# Table of substitution energy and density of states near the Fermi level for point defects in crystals that contain silver

Here we collect 13 point defects in crystals that contain silver. For each, the substitution energy and density of states near the Fermi level were calculated with PBEsol, using Quantum ESPRESSO 7.5.

```
crystal      crystal structure                                                             defect  substitution energy (eV)  DOS within 0.4 eV of the Fermi level (states/eV per atom)
LiAgOs2O6                  R32                                          C-doped, cell of 40 atoms                     3.438                                                      0.546
In3Ni5AgAu7               Amm2                                         As-doped, cell of 32 atoms                     1.057                                                      0.649
Li2AgP                P6_3/mmc                                         Mn-doped, cell of 24 atoms                     0.753                                                      0.195
SrAg4SbAs                  R3m                                         Si-doped, cell of 28 atoms                     0.684                                                      0.198
In4CuAg                   I422                                         Cd-doped, cell of 24 atoms                     0.433                                                      0.367
SrAg4Sb2                  R-3m                                         Bi-doped, cell of 28 atoms                     0.383                                                      0.179
Ta2Al5Ag                P4/mmm                                         Ga-doped, cell of 32 atoms                     0.063                                                      0.513
Al2CoAg                 P4/mmm  Cu-doped, −3% biaxial strain in the (001) plane, cell of 32 atoms                    -0.077                                                      0.412
RbAgF3                  I4/mcm                                         Cs-doped, cell of 30 atoms                    -0.092                                                      0.264
Cu3Ag3Au2                 P4mm                                         Pt-doped, cell of 32 atoms                    -0.194                                                      0.266
Ag3Sn                     Pmmn                                         Pd-doped, cell of 32 atoms                    -0.715                                                      0.271
AgW4                    I4/mmm                                         In-doped, cell of 25 atoms                    -0.910                                                      0.757
Cu3Ag2Se4                P-43m                                         Ca-doped, cell of 36 atoms                    -2.443                                                      0.633
```

Among these crystals, C-doped LiAgOs2O6 has the highest substitution energy, at 3.438 eV, and Ca-doped Cu3Ag2Se4 the lowest substitution energy, at -2.443 eV. The substitution energy does not follow the density of states near the Fermi level in any clear way across this table. All defects considered here are neutral. Their energies are given for atoms exchanged with the pure elements.